**Results for crystals of space group Pmmm that contain nitrogen: lattice parameter a, formation energy and density of states near the Fermi level**

Listed are 10 crystals of space group Pmmm that contain nitrogen with their lattice parameter a, formation energy and density of states near the Fermi level, as calculated by PBEsol in the unnamed code.

```
crystal	a (Å)	formation energy (eV/atom)	DOS within 0.2 eV of the Fermi level (states/eV per atom)
Cd2Co3Ni3N2	3.7310	-0.09	0.839
Ti3MoN4	2.9701	-1.53	0.497
Hf3VN4	3.1320	-1.66	0.421
ZrHfTi2N4	3.1084	-1.86	0.399
Ti3NbN4	3.0010	-1.74	0.397
ZrTi3N4	3.0406	-1.88	0.386
HfTi3N4	3.0392	-1.89	0.378
Hf3TiN4	3.1442	-1.87	0.345
Hf3NbN4	3.1599	-1.71	0.315
ZrHf3N4	3.1898	-1.89	0.303
```

The 6 crystals that contain hafnium have a mean formation energy of -1.81 eV/atom, the others one of -1.31 eV/atom. A higher density of states near the Fermi level mostly goes with a higher formation energy. One departure from this is found for ZrTi3N4 compared with Hf3NbN4. The density of states near the Fermi level is higher for ZrTi3N4 (0.386 states/eV per atom against 0.315 states/eV per atom), but the formation energy is lower (-1.88 eV/atom against -1.71 eV/atom).